# Computed electron affinity, ionisation energy and minimum direct gap across single layers that contain selenium

The table below lists the electron affinity, ionisation energy and minimum direct gap of 12 single layers that contain selenium, calculated with LDA in CP2K.

```
crystal      electron affinity (eV)  ionisation energy (eV)  minimum direct gap (eV)
AlSe                            3.6                     5.1                    2.672
GeAsSe                          3.7                     5.6                    2.031
SbAsTe2Se                       4.4                     4.7                    0.563
BiSb3Te4Se2                     4.6                     5.2                    0.996
GaBiTe2Se                       4.7                     5.3                    0.902
ScBiTe2Se                       5.0                     5.6                    0.679
Sc2Se3                          5.1                     6.3                    1.763
Zr3Se4S2                        5.4                     5.8                    0.594
Sn2Se3S                         5.5                     6.2                    0.789
ZrTiSn2Se8                      5.6                     5.9                    0.480
GeSnSe4                         5.7                     5.8                    0.373
In2Se3                          5.9                     6.2                    0.557
```

Minimum direct gap ranges from 0.373 eV for GeSnSe4 up to 2.672 eV for AlSe. As a general tendency, a larger electron affinity goes with a smaller minimum direct gap in this table. Against the tendency, Sc2Se3 shows a larger electron affinity than SbAsTe2Se (5.1 eV vs. 4.4 eV), while its minimum direct gap is larger (1.763 eV vs. 0.563 eV). The 3 crystals that contain tin have a mean minimum direct gap of 0.547 eV. The others average 1.195 eV.